Formation energy, volume per atom and density, crystals of two elements

Calculated formation energy, volume per atom and density for 10 crystals of two elements. Method PET-OMAD-S, program UPET 0.3.1.

```
crystal   structure  formation energy (eV/atom)  volume per atom (Å³)  density (g/cm³)
RhIr3    Cu3Au type                     -0.0083                  13.9           20.293
Ta5In3        Im-3m                      0.2812                  18.5           14.028
WMo2           Cmcm                     -0.0038                  15.5           13.459
MoGe2          Pnma                     -0.2540                  15.4            8.648
ZrIn           Pnma                     -0.2549                  22.4            7.649
NaHg           R-3m                     -0.1735                  24.9            7.461
LuSe       wurtzite                     -1.1728                  28.5            7.407
AsTe      rock salt                      0.0547                  24.9            6.741
BaCl2          Pnma                     -2.6038                  28.4            4.058
Si3Ge            Cc                      0.1217                  18.6            3.505
```

Of all entries, LuSe has the largest volume per atom and RhIr3 the smallest (28.5 Å³ and 13.9 Å³). Where the volume per atom is larger, the density is mostly lower.

LuSe and Si3Ge go against the trend. Volume per atom: 28.5 Å³ and 18.6 Å³. Density: 7.407 g/cm³ and 3.505 g/cm³, so the density of LuSe is higher. Although LuSe has more volume per atom than Si3Ge, it is denser, because its atoms are heavier on average (127.0 u against 39.2 u).